# Density and volume per atom for crystals of four elements

The table holds calculated density and volume per atom. It covers 11 crystals of four elements. The method is PBEsol, and the program is VASP. The mean atomic mass is not a result of the calculations. It follows from the formula.

\begin{tabular}{lrrrr}
\hline
crystal & structure & density (g/cm³) & volume per atom (Å³) & mean atomic mass (u) \\
\hline
Li4MgGeO4 & C2/m & 3.37 & 9.295 & 18.87 \\
HfTiNbN3 & P-3m1 & 9.62 & 10.398 & 60.21 \\
YScNb2O8 & I-4 & 5.42 & 11.425 & 37.31 \\
Zr5HfN6O3 & Cm & 7.15 & 11.877 & 51.11 \\
Li2TaNbO6 & P4/mmm & 5.26 & 12.120 & 38.37 \\
NiPd3Pt2Si3 & Amm2 & 11.61 & 13.543 & 94.71 \\
K3LiCr2O8 & P-3m1 & 2.90 & 14.590 & 25.44 \\
ZrTi2TaSi4 & Pmmm & 6.49 & 15.371 & 60.03 \\
Al4GaAs3P2 & I-4m2 & 3.53 & 21.844 & 46.44 \\
Zr2HfTiSe8 & I-42m & 6.27 & 22.964 & 86.71 \\
AlGa4Sb3As2 & R3m & 5.16 & 26.405 & 82.10 \\
\hline
\end{tabular}

Crystals with a higher density mostly have a higher mean atomic mass as well. Compare Zr5HfN6O3 with AlGa4Sb3As2. The density of Zr5HfN6O3, 7.15 g/cm³, is higher than the 5.16 g/cm³ of AlGa4Sb3As2. The mean atomic mass of Zr5HfN6O3, 51.11 u, is lower than the 82.10 u of AlGa4Sb3As2. This goes against the tendency. AlGa4Sb3As2 is less dense than Zr5HfN6O3 despite heavier atoms. The reason is volume. Each atom of AlGa4Sb3As2 occupies 26.405 Å³, and each atom of Zr5HfN6O3 occupies 11.877 Å³.